Calculated values (PBE, VASP) of the formation energy and mean nearest-neighbour distance are listed for 13 crystals of space group P-62m.

| crystal | formation energy (eV/atom) | mean nearest-neighbour distance (Å) |
|---|---|---|
| Co9RhIr2 | 0.0537 | 2.50 |
| Mg2Zn | −0.0152 | 2.96 |
| RuRe5 | −0.0286 | 2.73 |
| LiMg5 | −0.0290 | 3.13 |
| CoCuP | −0.0697 | 2.29 |
| CaCuSi | −0.2626 | 2.74 |
| Ni6Sn2P | −0.2914 | 2.34 |
| Ga2Ni6P | −0.4098 | 2.32 |
| Pd6Si2Ge | −0.6095 | 2.50 |
| CaAgP | −0.7756 | 2.77 |
| Y10Si3Ge3 | −0.7830 | 2.95 |
| Cs5AgSe3 | −0.8724 | 3.20 |
| TaNbN2 | −1.1657 | 2.24 |

No clear link between mean nearest-neighbour distance and formation energy is visible here. Mean nearest-neighbour distance: maximum 3.20 Å (Cs5AgSe3), minimum 2.24 Å (TaNbN2).